Calculated distance to the site's neighbours, density of states near the Fermi level and change in volume per atom of point defects in crystals that contain titanium

The following table gives calculated values of distance to the site's neighbours, density of states near the Fermi level and change in volume per atom for 6 point defects in crystals that contain titanium. All values were obtained with PBEsol in the unnamed plane-wave code.

| crystal | crystal structure | defect | mean distance to neighbours (Å) | DOS within 0.4 eV of the Fermi level (states/eV per atom) | change in volume (%) |
|---|---|---|---|---|---|
| TiO | P-62m | 11.1% Pb | 2.4520 | 0.25 | 9.71 |
| Ti | hcp | Co-doped, cell of 36 atoms | 2.8003 | 1.34 | −1.43 |
| Ti2AlC | P6_3/mmc | 25% Sn | 2.9974 | 0.39 | 1.77 |
| Ti4As3 | I-43d | Mn-doped, cell of 28 atoms | 2.6740 | 0.77 | −0.52 |
| Zr3Ti3SiGe2 | P-62m | Bi-doped, cell of 54 atoms | 2.8821 | 0.71 | 1.09 |
| TiAg | P4/nmm | Cu-doped, cell of 32 atoms | 2.8383 | 0.57 | −0.91 |

Comparing the distance to the site's neighbours with the change in volume per atom across the table reveals no consistent pattern. At the extremes of the table are Ti2AlC with 25% Sn, whose distance to the site's neighbours of 2.9974 Å is the largest distance to the site's neighbours listed, and TiO with 11.1% Pb, whose distance to the site's neighbours of 2.4520 Å is the smallest distance to the site's neighbours.